Band gaps of crystals that contain oxygen, computed values

For 7 crystals that contain oxygen, the band gaps given here were obtained from PBE calculations carried out with Quantum ESPRESSO. The geometries were taken from an earlier relaxation with PBEsol. Unlike the other columns, the mean atomic mass is derived from the formula rather than calculated.

| crystal | structure | band gap (eV) | mean atomic mass (u) |
|---|---|---|---|
| HfTi2VO8 | Cmmm | 0.000 | 37.76 |
| TaNbO5 | I4mm | 1.381 | 50.55 |
| TiNi2O4 | spinel | 0.704 | 32.75 |
| SrFeO3 | cubic perovskite | 0.000 | 38.29 |
| RhIrO4 | Cmmm | 0.000 | 59.85 |
| ScIn3O6 | R3 | 2.218 | 48.54 |
| TiO2 | rutile | 1.893 | 26.62 |

Within this set, knowing the mean atomic mass of a crystal says little about its band gap.